**Overview of the calculated minimum direct gaps of crystals that contain selenium**

The minimum direct gaps reported here for 10 crystals that contain selenium are calculated values. They were obtained with the unnamed code, using r2SCAN. The crystal structures were relaxed beforehand with PBE. The mean atomic mass depends only on the chemical formula and is therefore not a result of the calculations.

```
crystal              minimum direct gap (eV)  mean atomic mass (u)
SnSe2O6 (P2_1/c)                       3.869                    41
Mg7HgSe2S6 (Cm)                        2.273                    45
NaLaSeO (R3m)                          2.573                    64
CaMg2HgSe4 (R3m)                       1.402                    76
ZnCdSe2 (R3m)                          1.114                    84
Sc2Ge3Te3Se3 (C2/m)                    0.661                    84
Sc2GeTe3Se (Imm2)                      0.685                    89
K2Au2GeSe4 (Fddd)                      1.628                    96
BiSbSe3 (Pnma)                         1.219                   114
Bi2Sb2Te5Se (Cm)                       0.637                   138
```

Where the minimum direct gap is larger, the mean atomic mass is mostly lower. Counter to this tendency, the mean atomic mass of BiSbSe3 (114 u) is higher than that of Sc2Ge3Te3Se3 (84 u), even though the minimum direct gap of BiSbSe3 is larger (1.219 eV vs 0.661 eV).